Calculated Young's modulus, formation energy and Poisson's ratio for crystals that contain tungsten

Calculated Young's modulus, formation energy and Poisson's ratio for 10 crystals that contain tungsten (PET-MAD-S 1.6, UPET).

| crystal | structure | Young's modulus (GPa) | formation energy (eV/atom) | Poisson's ratio |
|---|---|---|---|---|
| W3MoSi8 | P2/m | 406 | -0.3484 | 0.1628 |
| TaW7 | P-4m2 | 308 | 0.0688 | 0.2790 |
| TiAlIrW | F-43m | 145 | -0.3624 | 0.3843 |
| Al4CuW | I4/mmm | 138 | -0.1130 | 0.2772 |
| TaW3 | P2/m | 270 | -0.0569 | 0.2872 |
| CsWN2F | P4/mmm | 269 | -0.7835 | 0.1859 |
| HfNb2WN4 | P-6m2 | 403 | -1.1509 | 0.2466 |
| TiWN | P4/nmm | 263 | -0.3785 | 0.2987 |
| W3MoSi7Ge | Cm | 397 | -0.2911 | 0.1632 |
| TaW2N3 | P-6m2 | 326 | -0.5394 | 0.3214 |

No clear trend links the Young's modulus to the formation energy here. Range of formation energy: from -1.1509 eV/atom for HfNb2WN4 up to 0.0688 eV/atom for TaW7.